Point defects in crystals that contain phosphorus: distance to the site's neighbours, density of states near the Fermi level and change in volume per atom

We calculated distance to the site's neighbours, density of states near the Fermi level and change in volume per atom for 14 point defects in crystals that contain phosphorus. The method was PBE. The program was CP2K. The results are listed below.

```
crystal       crystal structure                                              defect  mean distance to neighbours (Å)  DOS within 0.4 eV of the Fermi level (states/eV per atom)  change in volume (%)
BaPtP                     P2_13                                              25% Te                             2.79                                                       0.44                 7.710
Ga4AsPN2                   P3m1                                              25% Cd                             2.27                                                       0.24                 6.860
LiFeP                    P4/nmm                                              25% Cd                             2.81                                                       0.41                 3.477
AlGa2PN2                   P3m1                                              25% Ge                             2.04                                                       0.12                 2.757
Sn4As3P                   Pm-3m                          Te-doped, cell of 32 atoms                             3.09                                                       0.38                 2.368
LaRu2P2                  I4/mmm                                              10% Ag                             2.55                                                       0.52                 1.735
Sr4Sn2BiSbP4               I4mm                          Ba-doped, cell of 24 atoms                             3.28                                                       0.32                 1.545
SrIrP                     P2_13                                            12.5% As                             2.43                                                       0.25                 1.375
BaAl2P2                P6_3/mmc                                            6.25% Ge                             2.51                                                       0.14                 0.830
Ta2AsP                     Imm2       20% Si, −1% biaxial strain in the (001) plane                             2.57                                                       0.26                 0.233
Al3PN2                     P3m1                                             8.33% C                             1.97                                                       0.07                -0.175
NbP                     WC type  5.56% Cr, +1.5% biaxial strain in the (0001) plane                             2.47                                                       0.34                -0.729
Ti2PBr                    P-6m2    11.1% Se, +2% biaxial strain in the (0001) plane                             2.69                                                       0.91                -1.134
AlInSbP                     R3m                                            14.3% Ge                             2.57                                                       0.14                -2.098
```

The distance to the site's neighbours ranges from 1.97 Å for Al3PN2 with 8.33% C to 3.28 Å for Ba-doped Sr4Sn2BiSbP4. A larger distance to the site's neighbours tends to go with a higher density of states near the Fermi level.

Compare Ba-doped Sr4Sn2BiSbP4 with LaRu2P2 with 10% Ag. The distance to the site's neighbours of Ba-doped Sr4Sn2BiSbP4, 3.28 Å, is larger than the 2.55 Å of LaRu2P2 with 10% Ag. The density of states near the Fermi level of Ba-doped Sr4Sn2BiSbP4, 0.32 states/eV per atom, is lower than the 0.52 states/eV per atom of LaRu2P2 with 10% Ag. This goes against the tendency. The 3 crystals that contain nitrogen have a mean distance to the site's neighbours of 2.09 Å. The others have a mean of 2.71 Å.